Every value in the table below is a calculated one: SevenNet was used with SevenNet-l3i5+D3(BJ) to obtain the elastic constant C44, minimum optical phonon frequency and shear modulus of 9 crystals that contain aluminium.

| crystal | structure | C44 (GPa) | min. optical phonon at Γ (cm⁻¹) | shear modulus (GPa) |
|---|---|---|---|---|
| ScAl3O6 | R3 | 114.91 | 246 | 116.53 |
| Al5GaN6 | P31m | 103.84 | 201 | 112.25 |
| ScAl5N6 | R3 | 102.28 | 181 | 92.78 |
| Sr3TaAl3Si2O14 | P321 | 59.15 | 80 | 51.71 |
| YAlN2 | P-6m2 | 94.11 | -383 | 46.00 |
| Mg4Al6SO12 | I-43m | 49.89 | 148 | 39.94 |
| Al2AsP | R3m | 30.49 | 86 | 35.49 |
| AlGaSbAs | R3m | 22.71 | 59 | 25.52 |
| Al4Se3S | P3m1 | 5.19 | 18 | 14.15 |

As a rule, though not without exceptions, the crystals whose elastic constant C44 is higher also have a higher shear modulus. YAlN2 and Sr3TaAl3Si2O14 are an example that does not fit. Although the elastic constant C44 of YAlN2 is higher (94.11 GPa, versus 59.15 GPa for Sr3TaAl3Si2O14), its shear modulus is lower (46.00 GPa, versus 51.71 GPa). ScAl3O6 stands out with the highest shear modulus in the table (116.53 GPa), while the lowest shear modulus belongs to Al4Se3S (14.15 GPa).

For newcomers to phonon tables: an imaginary frequency is listed as a negative number. If one appears, the structure cannot be stable in the form that was calculated. It should be kept in mind that these calculations cannot show whether each crystal can be made. Some exist only on paper.